## Point defects in crystals that contain tantalum: substitution energy and maximum gap near the Fermi level

Calculations with r2SCAN in GPAW 26.7.0 gave the substitution energy and maximum gap near the Fermi level of 8 point defects in crystals that contain tantalum, which are collected in the table.

```json
[
  {"crystal": "TaAlO4", "crystal structure": "Cmmm", "defect": "Zn-doped, cell of 24 atoms", "substitution energy (eV)": 5.9, "max. gap near the Fermi level (eV)": 2.6},
  {"crystal": "LuYTa2O8", "crystal structure": "C2", "defect": "Nb-doped, cell of 24 atoms", "substitution energy (eV)": 0.4, "max. gap near the Fermi level (eV)": 4.2},
  {"crystal": "TaNO", "crystal structure": "P2_1/c", "defect": "P-doped, cell of 24 atoms", "substitution energy (eV)": 8.0, "max. gap near the Fermi level (eV)": 0.7},
  {"crystal": "TaNbO5", "crystal structure": "P2/m", "defect": "Hf-doped, cell of 28 atoms", "substitution energy (eV)": 0.7, "max. gap near the Fermi level (eV)": 2.5},
  {"crystal": "Ta2O5", "crystal structure": "C2/c", "defect": "Cu-doped, cell of 42 atoms", "substitution energy (eV)": 13.4, "max. gap near the Fermi level (eV)": 3.3},
  {"crystal": "LaTaO4", "crystal structure": "Cmc2_1", "defect": "Hf-doped, cell of 24 atoms", "substitution energy (eV)": 1.8, "max. gap near the Fermi level (eV)": 4.0},
  {"crystal": "Cs3TaO8", "crystal structure": "I-42m", "defect": "F-doped, cell of 24 atoms", "substitution energy (eV)": -2.8, "max. gap near the Fermi level (eV)": 2.1},
  {"crystal": "LaYTa2O8", "crystal structure": "C2", "defect": "Nb-doped, cell of 24 atoms", "substitution energy (eV)": 0.4, "max. gap near the Fermi level (eV)": 4.2}
]
```

A plot of the substitution energy against the maximum gap near the Fermi level for these crystals would show no clear trend.